Listed here are 19 films that contain magnesium together with their density of states near the Fermi level and work function, each obtained from a PBE calculation in GPAW.

```
crystal          crystal structure                     film  DOS within 0.2 eV of the Fermi level (states/eV per atom)  work function (eV)
MgZr3Hf2(11-20)                  –  10 Å, Mg at the surface                                                       1.09                 3.3
Li2Mg2Sc(110)                    –   9 Å, Sc at the surface                                                       1.01                 3.3
RbBaSr2Mg4(010)                  –   8 Å, Rb at the surface                                                       0.90                 2.4
BaSr2CaMg4(010)                  –   8 Å, Ca at the surface                                                       0.89                 2.6
MgW(100)                      Cmmm                   10.1 Å                                                       0.87                 3.6
SrMg2(10-10)              P6_3/mmc                   16.8 Å                                                       0.81                 2.8
Mg4CdPb(110)                     –  10 Å, Cd at the surface                                                       0.54                 3.8
LiMgHgPd(110)                F-43m                    6.9 Å                                                       0.51                 3.9
MgIn5(10-10)                     –  10 Å, In at the surface                                                       0.48                 3.9
Mg5Zn(10-11)                     –  11 Å, Zn at the surface                                                       0.47                 3.8
Mg3Cd(0001)                      –  10 Å, Cd at the surface                                                       0.47                 3.9
Mg2Al5Ni7(110)                   –  14 Å, Mg at the surface                                                       0.45                 4.0
LiMg5(10-11)                     –  11 Å, Li at the surface                                                       0.44                 3.5
Li5Mg6Al9(100)                   –  10 Å, Mg at the surface                                                       0.42                 3.8
MgAl3Cu(001)                     –  12 Å, Mg at the surface                                                       0.40                 3.6
MgPd(110)                CsCl type                    6.8 Å                                                       0.39                 4.1
MgAl(11-20)                      –   9 Å, Mg at the surface                                                       0.39                 3.5
Mg3Zn5Al2(100)                   –   8 Å, Al at the surface                                                       0.36                 4.2
MgHg2(110)                  I4/mmm                   11.1 Å                                                       0.36                 4.0
```

Where the work function is larger, the density of states near the Fermi level is mostly lower. For LiMgHgPd(110) (work function 3.9 eV, density of states near the Fermi level 0.51 states/eV per atom) and MgAl(11-20) (work function 3.5 eV, density of states near the Fermi level 0.39 states/eV per atom), the tendency fails: the larger work function belongs to LiMgHgPd(110), yet its density of states near the Fermi level is higher.